## Table of maximum gap near the Fermi level, distance to the site's neighbours and change in volume per atom for point defects in crystals that contain sulfur

Listed are 13 point defects in crystals that contain sulfur with their maximum gap near the Fermi level, distance to the site's neighbours and change in volume per atom, as calculated by PBE+D3(BJ) in GPAW 26.7.0.

```
crystal     crystal structure                                                                defect  max. gap near the Fermi level (eV)  mean distance to neighbours (Å)  change in volume (%)
W3MoSe3S5                  Cm                                                                 20% P                                0.26                           2.4300                  -1.1
Zr2Sn2SeS7               P3m1                                            Al-doped, cell of 36 atoms                                0.35                           2.4481                  -3.0
Mo2SeS3                    Cm                                                                25% Ta                                0.37                           2.4779                   1.8
Mo4Se5S3                   Pm                                                                10% As                                0.38                           2.5316                  -1.4
MoS2                 P6_3/mmc                                                               6.25% I                                0.41                           2.7866                   3.4
W2SeS3                   P3m1                                                               8.33% P                                0.44                           2.4078                  -0.6
SnS2                CdI2 type  Sb-doped, −2.4% biaxial strain in the (0001) plane, cell of 27 atoms                                0.45                           2.6006                  -0.1
Mo2Se3S                  P3m1                                            Nb-doped, cell of 24 atoms                                0.49                           2.5517                   0.4
Mo4Se3S5                   Pm                                                                10% Cl                                0.57                           2.4952                  -0.3
WMoS4                     R3m                                             V-doped, cell of 24 atoms                                0.70                           2.3476                  -1.5
Ga2SeS                   P3m1                                            Cd-doped, cell of 32 atoms                                0.72                           2.5183                   0.0
WMoSe3S                  P3m1                                                                25% Bi                                0.74                           2.8334                   3.3
Ga4Se3S                  P3m1                                                              6.25% Si                                0.79                           2.3904                  -0.7
```

For the crystals listed, the change in volume per atom shows no clear dependence on the maximum gap near the Fermi level.